Here we compare 10 point defects in crystals that contain oxygen. For each, the table gives the outward shift of the neighbours and maximum shift of a host atom. These were calculated with MACE-MPA-0, using MACE 0.3.16.

| crystal | crystal structure | defect | mean outward shift of neighbours (Å) | max. shift of a host atom (Å) |
|---|---|---|---|---|
| AlCuO2 | P6_3/mmc | Al-on-Cu antisite, −2.4% biaxial strain in the (0001) plane, cell of 32 atoms | -0.031 | 0.0 |
| LiNbO3 | R3c | Nb-on-Li antisite, cell of 40 atoms | -0.024 | 0.2 |
| Sr2ZrRuO6 | I4/m | O vacancy (6-fold site), cell of 29 atoms | 0.007 | 0.1 |
| WMoO6 | P4/nmm | W-on-Mo antisite, cell of 32 atoms | 0.008 | 0.0 |
| Li3Al2GaO6 | C2/m | Li vacancy (site 1 of 2), cell of 47 atoms | 0.055 | 0.1 |
| Ba2SrTi3O9 | Amm2 | O vacancy (site 5 of 5), cell of 29 atoms | 0.087 | 0.2 |
| MnIn2FeO6 | P-6m2 | O vacancy (next to 3 Mn), cell of 29 atoms | 0.101 | 0.1 |
| InCuSn2O6 | R3 | In vacancy, cell of 39 atoms | 0.108 | 1.1 |
| Si2GeSnO8 | Cmm2 | Si vacancy (site 2 of 2), cell of 23 atoms | 0.132 | 0.2 |
| MgZn4O5 | Cm | Zn vacancy (site 3 of 4), cell of 29 atoms | 0.202 | 0.3 |

The outward shift of the neighbours and the maximum shift of a host atom tend to go together. A larger outward shift of the neighbours mostly comes with a larger maximum shift of a host atom. One exception is the Li vacancy in Li3Al2GaO6 against the Nb-on-Li antisite in LiNbO3. The Li vacancy in Li3Al2GaO6 has the larger outward shift of the neighbours (0.055 Å against -0.024 Å). Yet its maximum shift of a host atom is smaller: 0.1 Å against 0.2 Å. Of all crystals in the table, the Zn vacancy in MgZn4O5 has the largest outward shift of the neighbours, at 0.202 Å. The smallest outward shift of the neighbours belongs to the Al-on-Cu antisite in AlCuO2, at -0.031 Å.